### Crystals of space group Cmmm: calculated density and volume per atom

For this exercise we took 13 crystals of space group Cmmm and calculated their density and volume per atom with PBE, using the unnamed plane-wave code. The results are in the table. The mean atomic mass in the table was not a result of the calculations. It followed directly from the chemical formula.

| crystal | density (g/cm³) | mean atomic mass (u) | volume per atom (Å³) |
|---|---|---|---|
| Hg3IrN2 | 10.18 | 137.00 | 22.3 |
| GaSb3 | 6.68 | 108.75 | 27.0 |
| In3P | 6.38 | 93.86 | 24.4 |
| In4Sb | 6.27 | 116.21 | 30.8 |
| Si2SnB3 | 4.19 | 34.55 | 13.7 |
| GeN | 3.88 | 43.32 | 18.5 |
| Ti2Al3Ru | 3.49 | 46.29 | 22.0 |
| Si3C | 3.26 | 24.07 | 12.3 |
| Sr2SnO3 | 3.19 | 56.99 | 29.7 |
| Sc6H | 3.07 | 38.68 | 20.9 |
| MgSi2N2 | 2.44 | 21.70 | 14.8 |
| BeAl6 | 2.39 | 24.41 | 16.9 |
| Ca | 1.59 | 40.08 | 41.9 |

The volume per atom and the mean atomic mass tended to move together. Crystals whose volume per atom was larger mostly had a mean atomic mass that was higher. The trend did not hold for every pair. Ca had the larger volume per atom (41.9 Å³ against 22.3 Å³), yet its mean atomic mass (40.08 u) was lower than that of Hg3IrN2 (137.00 u).

Averaged over the 3 crystals that contain silicon, the volume per atom was 13.6 Å³. Averaged over the others, it was 25.4 Å³. Looking down the volume per atom column, we found the largest value for Ca (41.9 Å³) and the smallest for Si3C (12.3 Å³). A close look at Hg3IrN2 and Ti2Al3Ru was useful. Their volume per atom was almost equal, 22.3 Å³ and 22.0 Å³, yet the mean atomic mass was 137.00 u for Hg3IrN2 and 46.29 u for Ti2Al3Ru.